For 11 crystals that contain tungsten, densities of states near the Fermi level were calculated with LDA in FLEUR MaX-R8.1. The table sums up what came out. All structures used here come from an earlier relaxation with r2SCAN. The average atomic mass needs no calculation of this kind, since the formula fixes it.

<table>
<tr><th>crystal</th><th>structure</th><th>DOS within 0.2 eV of the Fermi level (states/eV per atom)</th><th>mean atomic mass (u)</th></tr>
<tr><td>WSi2C3</td><td>P3m1</td><td>0.258</td><td>46</td></tr>
<tr><td>NbW2Si4Ge2</td><td>C2/m</td><td>0.289</td><td>80</td></tr>
<tr><td>Sr2CuWO6</td><td>I4/m</td><td>0.304</td><td>52</td></tr>
<tr><td>TiW3N2</td><td>Imm2</td><td>0.364</td><td>105</td></tr>
<tr><td>Ta2WN3</td><td>P-6</td><td>0.386</td><td>98</td></tr>
<tr><td>NbWC</td><td>P4/nmm</td><td>0.475</td><td>96</td></tr>
<tr><td>V3Al2WC2</td><td>P3m1</td><td>0.549</td><td>52</td></tr>
<tr><td>TiWSi4</td><td>Amm2</td><td>0.573</td><td>57</td></tr>
<tr><td>TaRh6W</td><td>P4/mmm</td><td>0.604</td><td>123</td></tr>
<tr><td>TiW3</td><td>C2/m</td><td>0.693</td><td>150</td></tr>
<tr><td>Rh7W</td><td>Fm-3m</td><td>0.944</td><td>113</td></tr>
</table>

- In most cases a higher density of states near the Fermi level goes along with a higher mean atomic mass.
- TiWSi4 goes against this: its density of states near the Fermi level is higher than that of TiW3N2 (0.573 states/eV per atom against 0.364 states/eV per atom), yet its mean atomic mass is lower (57 u against 105 u).
- The same kind of exception shows up for V3Al2WC2 and NbW2Si4Ge2. Although V3Al2WC2 has the higher density of states near the Fermi level of the two (0.549 states/eV per atom vs. 0.289 states/eV per atom), its mean atomic mass of 52 u is lower than the 80 u of NbW2Si4Ge2.
- For density of states near the Fermi level, the range runs from 0.258 states/eV per atom for WSi2C3 up to 0.944 states/eV per atom for Rh7W.